**Table of density of states near the Fermi level and distance to the site's neighbours: point defects in crystals that contain gold**

I ran r2SCAN calculations in the unnamed code for 11 point defects in crystals that contain gold and collected their density of states near the Fermi level and distance to the site's neighbours in the table below.

```
crystal      crystal structure                      defect  DOS within 0.4 eV of the Fermi level (states/eV per atom)  mean distance to neighbours (Å)
AuPt7                    Fm-3m                    3.57% Pd                                                        1.2                            2.797
AgAu3                   I4/mmm  In-doped, cell of 32 atoms                                                        0.3                            2.931
AgAu2Pt3                    C2                    16.7% Li                                                        0.6                            2.816
AuSn                 NiAs type                    12.5% Si                                                        0.3                            2.644
Au                         fcc  Nb-doped, cell of 27 atoms                                                        0.5                            2.887
Cu3Au               Cu3Au type  Pt-doped, cell of 32 atoms                                                        0.3                            2.614
In3Au2Sn                   R3m  Cd-doped, cell of 24 atoms                                                        0.3                            2.868
Cu5Au3Sn8                 P2/m                    6.25% Ga                                                        0.3                            2.685
ThAu                      Cmcm  Hf-doped, cell of 24 atoms                                                        0.9                            2.927
Cu2AuPd6Sn3               Pmmm                      25% Ga                                                        0.4                            2.825
TiAu2                   I4/mmm  Zn-doped, cell of 27 atoms                                                        0.5                            2.805
```

The density of states near the Fermi level and the distance to the site's neighbours do not appear to be related in any clear way here.